12 crystals that contain sulfur were calculated with MACE-MPA-0 in MACE. The table gives their mean nearest-neighbour distance and formation energy. Mean atomic mass comes from the formula, not from the calculations.

| crystal | structure | mean nearest-neighbour distance (Å) | formation energy (eV/atom) | mean atomic mass (u) |
|---|---|---|---|---|
| Cu2SO | P-4m2 | 2.06 | -0.3783 | 44 |
| NaInSO | Pmm2 | 2.27 | -1.1683 | 46 |
| GaCuS2 | R3m | 2.33 | -0.4160 | 49 |
| Al2HgS4 | I-4 | 2.32 | -0.8292 | 55 |
| MnAgAsS3 | Cc | 2.36 | -0.2683 | 56 |
| Zn5Se2S3 | Cm | 2.39 | -0.7675 | 58 |
| Y8Te3SO8 | P4/mmm | 2.47 | -3.0642 | 63 |
| ZnCd3S4 | P3m1 | 2.49 | -0.6671 | 66 |
| Co3PtSnS2 | R-3m | 2.29 | -0.1242 | 79 |
| ZnCd5Se4S2 | R3 | 2.54 | -0.6546 | 84 |
| InTlS2 | P6_3/mmc | 2.81 | -0.5321 | 96 |
| Hg5TeS4 | I-4m2 | 2.64 | -0.1348 | 126 |

The mean nearest-neighbour distance ranges from 2.06 Å for Cu2SO to 2.81 Å for InTlS2. As a rule, the entries with larger mean nearest-neighbour distances also show higher mean atomic masses. MnAgAsS3 and Co3PtSnS2 go against this: MnAgAsS3 has the larger mean nearest-neighbour distance (2.36 Å against 2.29 Å), yet its mean atomic mass is lower, 56 u against 79 u. With mean nearest-neighbour distances of 2.27 Å and 2.29 Å, NaInSO and Co3PtSnS2 are almost equal in mean nearest-neighbour distance, while their mean atomic masses of 46 u and 79 u differ clearly.